I calculated the mean nearest-neighbour distance, density of states near the Fermi level and work function of 11 films that contain calcium with PBEsol, running GPAW, and set out the values in the table below.

```json
[
  {"crystal": "Ca3Au(010)", "crystal structure": "Pnma", "film": "9.7 Å", "mean nearest-neighbour distance (Å)": 2.99, "DOS within 0.2 eV of the Fermi level (states/eV per atom)": 0.91, "work function (eV)": 2.7},
  {"crystal": "Ca2In(010)", "crystal structure": "Pnma", "film": "5.3 Å", "mean nearest-neighbour distance (Å)": 3.23, "DOS within 0.2 eV of the Fermi level (states/eV per atom)": 0.78, "work function (eV)": 2.9},
  {"crystal": "BaCa2Si6(11-20)", "crystal structure": "–", "film": "12 Å, Ba at the surface", "mean nearest-neighbour distance (Å)": 2.59, "DOS within 0.2 eV of the Fermi level (states/eV per atom)": 0.26, "work function (eV)": 3.0},
  {"crystal": "CaGa(100)", "crystal structure": "Cmcm", "film": "7.9 Å", "mean nearest-neighbour distance (Å)": 2.84, "DOS within 0.2 eV of the Fermi level (states/eV per atom)": 0.58, "work function (eV)": 3.1},
  {"crystal": "Ca2GaSb(010)", "crystal structure": "Amm2", "film": "4.6 Å", "mean nearest-neighbour distance (Å)": 2.86, "DOS within 0.2 eV of the Fermi level (states/eV per atom)": 0.96, "work function (eV)": 3.2},
  {"crystal": "CaGe2(11-20)", "crystal structure": "P6_3mc", "film": "4.0 Å", "mean nearest-neighbour distance (Å)": 2.58, "DOS within 0.2 eV of the Fermi level (states/eV per atom)": 0.33, "work function (eV)": 3.4},
  {"crystal": "Ca2GeSn(010)", "crystal structure": "–", "film": "9 Å, Ca at the surface", "mean nearest-neighbour distance (Å)": 2.87, "DOS within 0.2 eV of the Fermi level (states/eV per atom)": 0.66, "work function (eV)": 3.5},
  {"crystal": "Sr2Ca3Al5Si5(11-20)", "crystal structure": "–", "film": "10 Å, Sr at the surface", "mean nearest-neighbour distance (Å)": 2.68, "DOS within 0.2 eV of the Fermi level (states/eV per atom)": 0.46, "work function (eV)": 3.7},
  {"crystal": "CaYAl4Si4(11-20)", "crystal structure": "–", "film": "8 Å, Y at the surface", "mean nearest-neighbour distance (Å)": 2.58, "DOS within 0.2 eV of the Fermi level (states/eV per atom)": 0.46, "work function (eV)": 4.0},
  {"crystal": "Ca3Al5Cd2Si5(11-20)", "crystal structure": "–", "film": "10 Å, Cd at the surface", "mean nearest-neighbour distance (Å)": 2.63, "DOS within 0.2 eV of the Fermi level (states/eV per atom)": 0.48, "work function (eV)": 4.7},
  {"crystal": "CaLiAl4Si4(11-20)", "crystal structure": "–", "film": "8 Å, Li at the surface", "mean nearest-neighbour distance (Å)": 2.56, "DOS within 0.2 eV of the Fermi level (states/eV per atom)": 0.42, "work function (eV)": 4.8}
]
```

On the whole, crystals with a higher density of states near the Fermi level also have a larger mean nearest-neighbour distance, although the rule is not without exceptions. I note an exception in Ca2GaSb(010) and Ca2In(010). Although Ca2GaSb(010) has a higher density of states near the Fermi level (0.96 states/eV per atom) than Ca2In(010) (0.78 states/eV per atom), its mean nearest-neighbour distance of 2.86 Å is smaller than the 3.23 Å found for Ca2In(010).